These 10 films that contain lithium are listed with their minimum direct gap, ionisation energy and electron affinity, which we calculated with PBE in GPAW.

| crystal | crystal structure | film | minimum direct gap (eV) | ionisation energy (eV) | electron affinity (eV) |
|---|---|---|---|---|---|
| Li2NbBiO6(11-20) | R-3 | 7.9 Å | 0.84 | 6.96 | 6.144 |
| LiSbSe2(010) | Cm | 8.6 Å | 0.43 | 4.95 | 4.523 |
| Li3PSe2S2(100) | P-42_1m | 12.3 Å | 1.95 | 5.93 | 3.980 |
| LiP5(100) | Pna2_1 | 5.3 Å | 0.73 | 4.56 | 3.903 |
| LiBeP(100) | P4/nmm | 7.2 Å | 1.93 | 4.33 | 2.750 |
| NaLiSiH6(110) | F-43m | 5.0 Å | 2.25 | 4.94 | 2.745 |
| LiCuHBr(11-20) | R3m | 3.8 Å | 3.11 | 5.27 | 2.336 |
| CaLiAs(10-10) | P-62m | 12.4 Å | 0.83 | 2.96 | 2.134 |
| LiI(10-10) | wurtzite | 4.0 Å | 4.77 | 6.62 | 1.854 |
| LiHF2(11-20) | R-3m | 4.6 Å | 7.18 | 7.98 | 0.806 |

The largest electron affinity belongs to Li2NbBiO6(11-20), at 6.144 eV, and the smallest electron affinity to LiHF2(11-20), at 0.806 eV. As the minimum direct gap goes up, the electron affinity mostly goes down. Take Li3PSe2S2(100) and CaLiAs(10-10): the minimum direct gap is larger for Li3PSe2S2(100) (1.95 eV against 0.83 eV), but the electron affinity is larger (3.980 eV against 2.134 eV). Averaged over the 3 crystals that contain hydrogen, the electron affinity is 1.962 eV, against 3.613 eV for the rest. The minimum direct gap barely separates Li2NbBiO6(11-20) (0.84 eV) from CaLiAs(10-10) (0.83 eV). The electron affinity does: 6.144 eV against 2.134 eV.